The table below lists the substitution energy, distance to the site's neighbours, change in volume per atom and density of states near the Fermi level of 9 point defects in crystals that contain titanium. All values were calculated with r2SCAN in the unnamed code.

| crystal | crystal structure | defect | substitution energy (eV) | mean distance to neighbours (Å) | change in volume (%) | DOS within 0.4 eV of the Fermi level (states/eV per atom) |
|---|---|---|---|---|---|---|
| Ti3VAl2C2 | P3m1 | Mn-doped, cell of 32 atoms | 1.454 | 2.10 | −0.74 | 0.4 |
| TiC | rock salt | Mn-doped, cell of 32 atoms | 2.590 | 2.13 | −0.82 | 0.1 |
| ZrHfTi2N4 | C2/m | Mo-doped, cell of 32 atoms | 2.946 | 2.24 | 0.26 | 0.4 |
| TiSi | Cmmm | W-doped, cell of 32 atoms | 1.396 | 2.73 | 0.03 | 0.6 |
| Ti3Ta2Si3 | Ama2 | Al-doped, cell of 32 atoms | 1.057 | 2.76 | 0.65 | 0.7 |
| ZrTiSi4 | Amm2 | Al-doped, cell of 30 atoms | −0.056 | 2.76 | 0.39 | 0.2 |
| TiV3Al2C2 | P3m1 | Cd-doped, cell of 32 atoms | 1.145 | 2.87 | 1.52 | 0.5 |
| TiCr2 | cubic Laves | Ta-doped, cell of 24 atoms | −0.264 | 2.87 | 0.38 | 0.6 |
| Ti2InN | P6_3/mmc | Ga-doped, cell of 32 atoms | −0.317 | 2.99 | −1.20 | 0.5 |

Of all the crystals in the table, Mo-doped ZrHfTi2N4 has the highest substitution energy, 2.946 eV, and Ga-doped Ti2InN has the lowest, −0.317 eV. The distance to the site's neighbours and the substitution energy tend to move in opposite directions: where the distance to the site's neighbours is larger, the substitution energy is mostly lower. Here is one case that does not fit: the distance to the site's neighbours is 2.24 Å for Mo-doped ZrHfTi2N4 and 2.10 Å for Mn-doped Ti3VAl2C2, while the substitution energy is 2.946 eV for Mo-doped ZrHfTi2N4 and 1.454 eV for Mn-doped Ti3VAl2C2, so Mo-doped ZrHfTi2N4 has the higher substitution energy of the two. W-doped TiSi and Al-doped ZrTiSi4 have nearly the same distance to the site's neighbours (2.73 Å and 2.76 Å), but clearly different values of the substitution energy: 1.396 eV and −0.056 eV.

The defects are neutral. Their energies assume that atoms are exchanged with the pure elements.